Calculations with SevenNet at the SevenNet-0 level furnish the formation energy, mean nearest-neighbour distance and density of the 9 crystals that contain tantalum collected in the following table. The mean atomic mass requires no calculation, being determined by the composition.

```
crystal            formation energy (eV/atom)  mean nearest-neighbour distance (Å)  density (g/cm³)  mean atomic mass (u)
TaMnFe4 (P6_3mc)                       -0.134                                 2.45             10.3                 76.54
Ta3VMo2C6 (Pm)                         -0.393                                 2.16             11.1                 71.48
TaCuS3 (Pnma)                          -0.778                                 2.30              5.6                 68.14
Ta2VN3 (P-62m)                         -0.841                                 2.01             11.3                 75.81
ScTaSn2O6 (Fm-3m)                      -2.273                                 2.18              6.8                 55.93
LaTaSn2O6 (R-3)                        -2.322                                 2.13              6.8                 65.33
TiTaNb2O8 (Pm)                         -2.666                                 1.99              6.3                 45.22
ZrTaO4 (I4_1md)                        -2.971                                 2.05              7.3                 56.03
ScTaO4 (I4_1md)                        -3.217                                 2.00              6.6                 48.32
```

The mean nearest-neighbour distance ranges from 1.99 Å for TiTaNb2O8 to 2.45 Å for TaMnFe4. On the whole, crystals with a larger mean nearest-neighbour distance also have a higher formation energy, though the tendency is not without exceptions. Compare LaTaSn2O6 with Ta2VN3: the mean nearest-neighbour distance is larger for LaTaSn2O6 (2.13 Å, against 2.01 Å), whereas the formation energy is lower (-2.322 eV/atom, against -0.841 eV/atom).